Here we look at 7 crystals of two elements. Their volume per atom and density were calculated in ABACUS with revPBE, and the table below shows the results. The mean atomic mass in the table is not a result of the calculations, since it follows directly from the chemical formula.

\begin{tabular}{lrrrr}
\hline
crystal & structure & volume per atom (Å³) & mean atomic mass (u) & density (g/cm³) \\
\hline
LiCl & rock salt & 17.9 & 21.2 & 1.96 \\
LiF & rock salt & 8.8 & 13.0 & 2.45 \\
RbCl & rock salt & 40.6 & 60.5 & 2.47 \\
ZnSe & zinc blende & 24.4 & 72.2 & 4.92 \\
GaAs & zinc blende & 24.2 & 72.3 & 4.96 \\
SnSe & Pnma & 29.9 & 98.8 & 5.50 \\
NiS & NiAs type & 13.7 & 45.4 & 5.51 \\
\hline
\end{tabular}

Crystals with a larger volume per atom tend to have a higher mean atomic mass as well. You can see an exception in RbCl and GaAs: RbCl has the larger volume per atom of the two, 40.6 Å³ compared with 24.2 Å³, and still its mean atomic mass (60.5 u) is lower than that of GaAs (72.3 u). The volume per atom is largest for RbCl, at 40.6 Å³, and smallest for LiF, at 8.8 Å³.

The densities from revPBE are usually slightly too low, since the volumes it gives are slightly larger than measured.